For 6 crystals that contain sulfur, the volume per atom, density, effective hole mass and band gap given here were obtained from calculations with AM05, performed in SIESTA.

<table>
<tr><th>crystal</th><th>structure</th><th>volume per atom (Å³)</th><th>density (g/cm³)</th><th>hole mass (mₑ)</th><th>band gap (eV)</th></tr>
<tr><td>CuAg2TeS3Cl</td><td>Cm</td><td>22.95</td><td>4.9</td><td>0.90</td><td>1.0</td></tr>
<tr><td>LaCuSO</td><td>P4/nmm</td><td>16.41</td><td>6.3</td><td>0.73</td><td>1.7</td></tr>
<tr><td>ZnBeS2</td><td>R3m</td><td>16.89</td><td>3.4</td><td>0.47</td><td>2.8</td></tr>
<tr><td>MgCd4HgSeS5</td><td>Cm</td><td>25.54</td><td>5.0</td><td>0.37</td><td>1.2</td></tr>
<tr><td>Mg3PbSe2S2</td><td>Cmmm</td><td>21.72</td><td>4.8</td><td>0.51</td><td>1.2</td></tr>
<tr><td>NaS</td><td>P-62m</td><td>22.96</td><td>2.0</td><td>1.04</td><td>0.8</td></tr>
</table>

A larger volume per atom is, for the most part, accompanied by a smaller band gap. A counterexample is provided by MgCd4HgSeS5 and CuAg2TeS3Cl. With a volume per atom of 25.54 Å³, MgCd4HgSeS5 exceeds the 22.95 Å³ of CuAg2TeS3Cl in this respect, yet its band gap is larger: 1.2 eV, as opposed to 1.0 eV for CuAg2TeS3Cl.